### Calculated c-axis lattice thermal conductivity at 300 K and lattice parameter a of crystals of space group I-4m2 that contain phosphorus

The c-axis lattice thermal conductivity at 300 K and lattice parameter a of the 14 crystals of space group I-4m2 that contain phosphorus in the following table are calculated values, obtained with PBEsol as implemented in VASP 6.6.1. The calculations do not establish that each of these crystals can be made, and some of them have so far existed only on paper.

```
crystal    c-axis lattice thermal conductivity at 300 K (W/(m K))  a (Å)
In3BiP2                                                         3  4.345
Al2InP2N                                                        7  3.746
In3SbP2                                                         9  4.318
GaIn2AsP2                                                      13  4.090
Al3SbP2                                                        15  4.034
Al2GaAs2P                                                      21  3.969
Ga3P2N                                                         25  3.644
In3AsP2                                                        25  4.210
Ga2InAsP2                                                      25  3.996
AlGa2As2P                                                      27  3.954
Al2GaP3                                                        30  3.865
Al3AsP2                                                        31  3.918
GaB2P3                                                         42  3.374
B3SbP2                                                         79  3.354
```

The c-axis lattice thermal conductivity at 300 K and the lattice parameter a tend to move in opposite directions: where the c-axis lattice thermal conductivity at 300 K is higher, the lattice parameter a is mostly smaller. In3AsP2 and Al2InP2N go against this: In3AsP2 has the higher c-axis lattice thermal conductivity at 300 K of the two (25 W/(m K) against 7 W/(m K)), yet its lattice parameter a is larger (4.210 Å against 3.746 Å). Another case of this kind is found in Al3AsP2 and Ga3P2N. At 31 W/(m K), the c-axis lattice thermal conductivity at 300 K of Al3AsP2 is higher than the 25 W/(m K) of Ga3P2N, but the lattice parameter a of Al3AsP2, 3.918 Å, is larger than the 3.644 Å of Ga3P2N. Taken separately, the 6 crystals that contain indium average 14 W/(m K) in c-axis lattice thermal conductivity at 300 K, and the rest average 34 W/(m K). At one end of the range stands B3SbP2, whose c-axis lattice thermal conductivity at 300 K of 79 W/(m K) is the highest in the table, and at the other end In3BiP2, with 3 W/(m K). The c-axis lattice thermal conductivity at 300 K decreases step by step along the series In3AsP2 25 W/(m K), In3SbP2 9 W/(m K), In3BiP2 3 W/(m K).